None of the values below were measured. The density and mean nearest-neighbour distance of these 12 crystals that contain scandium were calculated with PET-OMAD-S in UPET. Mean atomic mass comes straight from the formula rather than from the calculations.

| crystal | mean atomic mass (u) | density (g/cm³) | mean nearest-neighbour distance (Å) |
|---|---|---|---|
| ScTe (zinc blende) | 86.3 | 4.326 | 2.78 |
| Na3Sc2InS6 (C2/m) | 38.8 | 3.212 | 2.65 |
| Li4Sc2TaNbS8 (C2/m) | 40.5 | 4.117 | 2.51 |
| ScAgS2 (R3m) | 54.2 | 4.499 | 2.48 |
| Sc3C2Cl (P-3m1) | 32.4 | 3.701 | 2.33 |
| Sc3GaO (Pm-3m) | 44.1 | 4.611 | 2.33 |
| BaScO3 (cubic perovskite) | 46.1 | 5.374 | 2.24 |
| YSc4N5 (C2/m) | 33.9 | 4.773 | 2.22 |
| Sc3BiN4 (C2/m) | 50.0 | 6.655 | 2.21 |
| Sc8AlGaN10 (R-3m) | 29.8 | 4.641 | 2.19 |
| Sc3AlGaN5 (Cm) | 30.2 | 4.868 | 2.12 |
| ScAl2Ga3N6 (Cm) | 32.7 | 4.714 | 1.92 |

Looking at mean nearest-neighbour distance alone, ScTe leads with 2.78 Å, and ScAl2Ga3N6 trails with 1.92 Å. By and large, the higher the density, the smaller the mean nearest-neighbour distance. The tendency has exceptions, among them BaScO3 and Sc8AlGaN10. Although the density of BaScO3 is higher, at 5.374 g/cm³ against 4.641 g/cm³, its mean nearest-neighbour distance is larger: 2.24 Å against 2.19 Å.